**Films with (001) faces that contain aluminium and their computed surface energy, work function and density of states near the Fermi level**

We computed surface energy, work function and density of states near the Fermi level with PBEsol in GPAW for 7 films with (001) faces that contain aluminium, and the table gives the results.

<table>
<tr><th>crystal</th><th>crystal structure</th><th>film</th><th>surface energy (J/m²)</th><th>work function (eV)</th><th>DOS within 0.2 eV of the Fermi level (states/eV per atom)</th></tr>
<tr><td>ZnAl2(001)</td><td>Immm</td><td>8.5 Å</td><td>1.069</td><td>3.87</td><td>0.4</td></tr>
<tr><td>Al(001)</td><td>fcc</td><td>12.0 Å</td><td>1.078</td><td>4.29</td><td>0.4</td></tr>
<tr><td>Al2CuPt(001)</td><td>P2_1</td><td>9.6 Å</td><td>1.381</td><td>4.49</td><td>0.3</td></tr>
<tr><td>Al9Pt2(001)</td><td>P2_1/c</td><td>13.2 Å</td><td>1.461</td><td>4.41</td><td>0.3</td></tr>
<tr><td>MgAl2Cu(001)</td><td>Cmcm</td><td>3.6 Å</td><td>1.608</td><td>4.16</td><td>0.8</td></tr>
<tr><td>TiAl2(001)</td><td>Cmcm</td><td>7.5 Å</td><td>1.855</td><td>4.24</td><td>0.8</td></tr>
<tr><td>AlNiRu(001)</td><td>Cmcm</td><td>9.4 Å</td><td>2.314</td><td>4.75</td><td>1.1</td></tr>
</table>

- The surface energy runs from 1.069 J/m² for ZnAl2(001) up to 2.314 J/m² for AlNiRu(001).
- The surface energy and the density of states near the Fermi level move in the same direction for most of these crystals, with a higher surface energy generally meaning a higher density of states near the Fermi level.
- The tendency does not hold for Al2CuPt(001) and ZnAl2(001). The surface energy is 1.381 J/m² for Al2CuPt(001) and 1.069 J/m² for ZnAl2(001), while the density of states near the Fermi level is 0.3 states/eV per atom and 0.4 states/eV per atom respectively, so the density of states near the Fermi level of Al2CuPt(001) is lower.